Crystals that contain cobalt and their maximum atomic spin moment and formation energy

This table holds calculated values for 16 crystals that contain cobalt. It gives their maximum atomic spin moment and formation energy. PBEsol in VASP 6.6.1 was used.

```
crystal             max. spin moment of an atom (μB)  formation energy (eV/atom)
Co2Rh (I4/mcm)                                  1.76                      0.4510
CoCuPt2 (R3m)                                   1.83                      0.0112
Fe2CoNiB4 (Pmm2)                                0.72                     -0.4307
HfCo2Cu (P3m1)                                  1.70                      0.3046
NbCo3Cu3Ru (P-4m2)                              1.25                      0.1708
Fe2CoNi (Cmcm)                                  2.63                      0.0229
FeCoPt2 (Cmmm)                                  2.93                     -0.1374
Co5Pd3 (Pm)                                     1.82                      0.0739
TlCo2S2 (I4/mmm)                                0.71                     -0.4200
AlFe2Co3 (P-3m1)                                2.71                     -0.2365
FeCoCuPb (F-43m)                                2.81                      0.3988
Mn4Co3Pd (P4/mmm)                               3.38                      0.0198
Co2NiRhRu (Cm)                                  1.17                      0.0951
CoNi3 (P4/mmm)                                  1.76                      0.1121
In2Co3O2 (R-3m)                                 0.19                     -0.5520
AlIn2Fe3Co6 (Immm)                              2.79                     -0.0702
```

The formation energy varies without a clear pattern as the maximum atomic spin moment changes. The largest value of the maximum atomic spin moment is 3.38 μB, for Mn4Co3Pd. The smallest is 0.19 μB, for In2Co3O2.